**Mean nearest-neighbour distance and Fermi velocity of crystals that contain carbon**

This table lists the mean nearest-neighbour distance and Fermi velocity of 11 crystals that contain carbon. The values were calculated with r2SCAN in GPAW 26.7.0.

| crystal | mean nearest-neighbour distance (Å) | mean Fermi velocity (×10⁵ m/s) |
|---|---|---|
| ZrWSiC (R3m) | 2.299 | 3.342 |
| HfNbCN (R3m) | 2.241 | 6.764 |
| NbWC2 (Pmm2) | 2.208 | 3.758 |
| GeSiC2 (Pmm2) | 1.779 | 7.670 |
| ZrTiC (R3m) | 2.183 | 3.250 |
| TiCrC2 (R-3m) | 2.075 | 3.036 |
| HfMoSiC (R3m) | 2.293 | 3.567 |
| TaWSiC (R3m) | 2.270 | 4.336 |
| HfCrC2 (R-3m) | 2.176 | 3.710 |
| Hf2AlC (Imm2) | 2.269 | 3.026 |
| CrMoSiC (R3m) | 2.149 | 3.179 |

There is no obvious pattern linking the mean nearest-neighbour distance to the Fermi velocity in these data. ZrWSiC has a mean nearest-neighbour distance of 2.299 Å. This is the largest mean nearest-neighbour distance in the table. GeSiC2 has the smallest mean nearest-neighbour distance, at 1.779 Å.